# Computed longitudinal speed of sound and density for crystals of space group P31m

Here we have 7 crystals of space group P31m, and for each one the table lists the longitudinal speed of sound and density, all calculated with PBEsol in GPAW.

```
crystal,longitudinal speed of sound (km/s),density (g/cm³)
Al6SbAs3P2,6.0,3.4
Si6Ge5C,6.7,4.0
Zn6TeS5,5.0,4.6
Al2GaAg3S6,5.2,4.9
AlGa2Ag3S6,5.0,5.2
Ga6SbAs5,4.7,5.3
Hg6TeS5,3.1,7.7
```

Nothing in the table has a density above that of Hg6TeS5, 7.7 g/cm³, or below that of Al6SbAs3P2, 3.4 g/cm³. There's a trend here: go to a higher density and the longitudinal speed of sound tends to be lower. Not every pair fits. With 4.0 g/cm³, Si6Ge5C has a higher density than Al6SbAs3P2 (3.4 g/cm³), and still its longitudinal speed of sound of 6.7 km/s is higher than that of Al6SbAs3P2, 6.0 km/s. On average, the 4 crystals that contain sulfur come to a density of 5.6 g/cm³, while the remaining crystals average 4.2 g/cm³.